### Crystals that contain thorium and their volume per atom, band gap, formation energy and density

The volume per atom, band gap, formation energy and density in this table came from r2SCAN+D3(BJ) calculations run in the unnamed code, one for each of the 12 crystals that contain thorium.

| crystal | structure | volume per atom (Å³) | band gap (eV) | formation energy (eV/atom) | density (g/cm³) |
|---|---|---|---|---|---|
| ThTe3 | P2_1/m | 35.83 | 0.73 | −1.15 | 7.1 |
| ThCaBr6 | Pmma | 29.23 | 2.59 | −2.28 | 5.3 |
| ThCa2HfBr12 | Pmm2 | 28.37 | 1.61 | −2.08 | 5.3 |
| ThSe2S | Pm | 28.07 | 1.47 | −1.67 | 6.2 |
| Th2Se3S3 | Pm | 27.52 | 1.85 | −1.70 | 6.0 |
| ThS3 | P2_1/m | 25.59 | 2.23 | −1.85 | 5.3 |
| ThLaAg4 | P6/mmm | 23.09 | 0.00 | −0.19 | 9.6 |
| ThAg2 | P6/mmm | 22.40 | 0.00 | −0.15 | 11.1 |
| ThPt2Ge2 | P4/nmm | 18.79 | 0.00 | −1.00 | 13.6 |
| ThGeO4 | I4_1/amd | 14.30 | 4.73 | −3.04 | 7.1 |
| Th2SiGeO8 | I-4m2 | 13.85 | 5.15 | −3.35 | 6.9 |
| ThSiO4 | I4_1/amd | 13.39 | 5.64 | −3.66 | 6.7 |

ThAg2 stood out with the highest formation energy of the set, −0.15 eV/atom, and ThSiO4 with the lowest formation energy, −3.66 eV/atom. As a tendency rather than a strict rule, the crystals with the higher formation energies had the smaller band gaps. One exception was Th2Se3S3 against ThCa2HfBr12. Th2Se3S3 had the higher formation energy (−1.70 eV/atom against −2.08 eV/atom), yet its band gap was larger, 1.85 eV against 1.61 eV.